Listed below are elastic constant C33 and Poisson's ratio for 7 crystals of space group P4/mmm. None of the values is measured, since all come from PET-OMat-S calculations in UPET 0.3.1.

```
crystal,C33 (GPa),Poisson's ratio
Al2RhIr,310,0.30
MgPt2W,242,0.28
Al4CuIr,240,0.32
BaGa4Cu3,84,0.33
BaGa4Ag3,84,0.37
BaGa4Au3,80,0.37
K2FeAuH6,40,0.21
```

Crystals that contain gallium number 3 in this table. Their mean Poisson's ratio is 0.36, compared with 0.28 for the others. The elastic constant C33 varies without a clear dependence on the Poisson's ratio.